## Results for crystals of four elements: minimum direct gap, minimum optical phonon frequency, maximum zone-centre phonon frequency without LO shift and effective electron mass

The following table summarises minimum direct gap, minimum optical phonon frequency, maximum zone-centre phonon frequency without LO shift and effective electron mass for 11 crystals of four elements. The values were computed in VASP at the PBEsol level.

```
crystal,structure,minimum direct gap (eV),min. optical phonon at Γ (cm⁻¹),"max. phonon at Γ, no LO shift (cm⁻¹)",electron mass (mₑ)
Al3GaSbAs3,R3m,0.2,43.3,371.27,0.1
Y2GaInN4,R3m,1.2,30.0,587.34,0.3
MgZn3Se2S2,P3m1,1.5,43.9,363.27,0.1
KTeCN,Pbcm,2.7,33.8,2036.93,0.8
CuTeCN,R3m,1.6,114.3,2168.24,0.7
GaInTeS,Pmn2_1,1.0,41.9,295.40,0.2
Lu2CdSiO6,R-3,3.6,105.3,724.99,0.4
MgCd3Te2Se2,P3m1,0.5,26.9,271.36,0.1
AlIn2SbP2,Imm2,0.3,50.1,367.15,0.1
NaHfCuN2,P-4m2,0.9,77.1,517.79,0.3
Mg3Zn2CdSe6,P3m1,1.2,22.8,323.54,0.1
```

At the ends of the range of the minimum direct gap stand Lu2CdSiO6 (3.6 eV) and Al3GaSbAs3 (0.2 eV). On the whole, the minimum direct gap is larger where the effective electron mass is larger, although the tendency is not strict. One departure from this is found for NaHfCuN2 compared with MgZn3Se2S2. The effective electron mass is larger for NaHfCuN2 (0.3 mₑ against 0.1 mₑ), but the minimum direct gap is smaller (0.9 eV against 1.5 eV). Calculations of this kind do not show whether all of these crystals can be made, and some of them exist only on paper.